Each row of the table is one of 14 crystals of space group Fm-3m, and the columns give the density of states near the Fermi level, elastic constant C44, band gap and Young's modulus. These numbers were not measured but calculated, with PBEsol in GPAW.

```
crystal    DOS within 0.2 eV of the Fermi level (states/eV per atom)  C44 (GPa)  band gap (eV)  Young's modulus (GPa)
Li3Ag                                                            0.4         22           0.00                  22.52
Cs2WI6                                                           1.1          9           0.00                  17.03
NaLi3                                                            0.5          9           0.00                  10.16
HfTiCl6                                                          0.6         14           0.00                  64.14
La2MnGa6                                                         0.3         36           0.00                 120.38
Li3Zn                                                            0.5         22           0.00                  24.94
LiAg7                                                            0.3         55           0.00                  97.96
Zn6Mo                                                            0.7         74           0.00                 131.12
Fe3Sn                                                            0.8        115           0.00                 136.98
LiPd7                                                            1.5         84           0.00                 162.83
Li3Hg                                                            0.4         24           0.00                  27.23
HfTiBr6                                                          0.6         13           0.00                  53.15
Li3In                                                            0.4         29           0.00                  39.18
Cs2CdPbH6                                                        0.1         23           0.00                  50.40
```

There is a tendency in the table: where the elastic constant C44 is higher, the Young's modulus is usually higher as well. It is a tendency, not a strict law, so some crystals may not follow it. Li3Hg does not follow this pattern. Its elastic constant C44 of 24 GPa is higher than the 14 GPa of HfTiCl6, yet its Young's modulus, 27.23 GPa, is lower than that of HfTiCl6 (64.14 GPa). Likewise, Li3Ag and HfTiBr6 do not fit the tendency. The elastic constant C44 of Li3Ag (22 GPa) is higher than that of HfTiBr6 (13 GPa), while the Young's modulus of Li3Ag (22.52 GPa) is lower than the Young's modulus of HfTiBr6 (53.15 GPa). It is good to know that PBEsol tends to give band gaps smaller than those found by measurement.